### Calculated effective electron mass and birefringence of crystals that contain oxygen

The table covers 10 crystals that contain oxygen. Its columns give the effective electron mass and birefringence, as calculated with PBE in Quantum ESPRESSO 7.5. Before the calculations, all structures were relaxed with PBEsol.

<table>
<tr><th>crystal</th><th>structure</th><th>electron mass (mₑ)</th><th>birefringence, extraordinary less ordinary index</th></tr>
<tr><td>BaSnO3</td><td>cubic perovskite</td><td>0.150</td><td>0.000</td></tr>
<tr><td>Mg4SiPbO8</td><td>F-43m</td><td>0.253</td><td>0.000</td></tr>
<tr><td>AlInO3</td><td>P6_3/mmc</td><td>0.275</td><td>-0.066</td></tr>
<tr><td>SrTiO3</td><td>cubic perovskite</td><td>0.563</td><td>0.000</td></tr>
<tr><td>GaBO3</td><td>R-3c</td><td>0.577</td><td>-0.110</td></tr>
<tr><td>HfO2</td><td>P4_2/mnm</td><td>0.755</td><td>0.130</td></tr>
<tr><td>ZrO2</td><td>P4_2/nmc</td><td>0.791</td><td>-0.127</td></tr>
<tr><td>AlBO3</td><td>R-3c</td><td>0.915</td><td>-0.082</td></tr>
<tr><td>YAlO3</td><td>R-3c</td><td>1.077</td><td>-0.049</td></tr>
<tr><td>TiSiO4</td><td>F-43m</td><td>3.656</td><td>0.000</td></tr>
</table>

The effective electron mass does not follow the birefringence in any clear way here. Of the crystals in the table, HfO2 has the highest birefringence, at 0.130. ZrO2 has the lowest, at -0.127.